The following table reports calculated volume per atom and density for 13 crystals that contain molybdenum, obtained with r2SCAN in VASP. The mean atomic mass is included for reference and is fixed by the formula, independent of the calculations.

| crystal | structure | mean atomic mass (u) | volume per atom (Å³) | density (g/cm³) |
|---|---|---|---|---|
| W2MoSn6 | C222 | 130.65 | 19.483 | 11.1 |
| AlIrMo6 | P-4m2 | 99.36 | 15.304 | 10.8 |
| WMo2Si6 | C222 | 60.47 | 13.310 | 7.5 |
| Mo2SiGe3 | Pm | 72.98 | 15.306 | 7.9 |
| RhRu3W2Mo2 | Pm | 120.71 | 14.685 | 13.7 |
| W3Mo5 | Cmm2 | 128.91 | 15.806 | 13.5 |
| Zr2Nb2MoC5 | R-3m | 52.43 | 11.735 | 7.4 |
| ReMoTe2S2 | Imm2 | 100.25 | 22.177 | 7.5 |
| Hf2WMoO10 | Pm | 56.91 | 12.840 | 7.4 |
| MoSiC | I4mm | 45.35 | 12.577 | 6.0 |
| Mo4BP2C | P-3m1 | 58.57 | 12.784 | 7.6 |
| TaWMo | Amm2 | 153.58 | 16.452 | 15.5 |
| AlWMo2 | Ama2 | 100.68 | 15.238 | 11.0 |

For the majority of entries, a crystal whose mean atomic mass is higher than that of another also has a larger volume per atom. This trend is not without exceptions. RhRu3W2Mo2 has a higher mean atomic mass than Mo2SiGe3 (120.71 u against 72.98 u), yet its volume per atom is smaller (14.685 Å³ against 15.306 Å³). The same kind of exception also holds for W3Mo5 and ReMoTe2S2, where the mean atomic mass of W3Mo5 (128.91 u) is higher than that of ReMoTe2S2 (100.25 u), although the volume per atom of W3Mo5 (15.806 Å³) is smaller than the 22.177 Å³ of ReMoTe2S2. With a volume per atom of 22.177 Å³, ReMoTe2S2 stands at the upper end of the range, while Zr2Nb2MoC5, at 11.735 Å³, marks the lower end. ReMoTe2S2 and AlWMo2 have nearly the same mean atomic mass (100.25 u and 100.68 u) but clearly different values of the volume per atom (22.177 Å³ and 15.238 Å³).